Density of states near the Fermi level and distance to the site's neighbours of point defects in crystals that contain antimony

Below are the density of states near the Fermi level and distance to the site's neighbours for 14 point defects in crystals that contain antimony. All values come from rev-vdW-DF2 calculations that I ran in VASP.

| crystal | crystal structure | defect | DOS within 0.4 eV of the Fermi level (states/eV per atom) | mean distance to neighbours (Å) |
|---|---|---|---|---|
| ScGeSbTe4 | R3m | As-doped, cell of 28 atoms | 0.13 | 2.673 |
| GaBSbN | R3m | Si-doped, cell of 28 atoms | 0.17 | 1.769 |
| Ca3Au3Sb2P | P-6 | 25% S | 0.19 | 2.954 |
| BSbN2 | P3m1 | 6.25% Se | 0.20 | 2.796 |
| AlAgSb2Te5 | P3m1 | Ge-doped, cell of 36 atoms | 0.28 | 2.972 |
| GaIn3Bi3Sb | Pmm2 | 16.7% Sn | 0.35 | 3.511 |
| GaGe2SbTe5 | P3m1 | Si-doped, cell of 36 atoms | 0.35 | 2.953 |
| InGe2SbTe5 | P3m1 | 20% Bi | 0.42 | 2.810 |
| PtGeSb2Te5 | P3m1 | 25% Sn | 0.49 | 3.133 |
| AuGe2SbTe5 | P3m1 | Cd-doped, cell of 36 atoms | 0.50 | 3.065 |
| VSbSe4 | P-6m2 | W-doped, +2% biaxial strain in the (0001) plane, cell of 24 atoms | 0.59 | 2.577 |
| ZrWSb2Cl2 | P-6m2 | 25% Se | 0.61 | 2.616 |
| Ni2SbTe2 | P6_3/mmc | 25% Mn | 0.61 | 2.700 |
| NbSbI | P-6m2 | 25% Te | 0.66 | 2.762 |

There is no consistent pattern linking distance to the site's neighbours to density of states near the Fermi level among these entries. Of all entries, NbSbI with 25% Te shows the highest density of states near the Fermi level (0.66 states/eV per atom), while As-doped ScGeSbTe4 shows the lowest density of states near the Fermi level (0.13 states/eV per atom).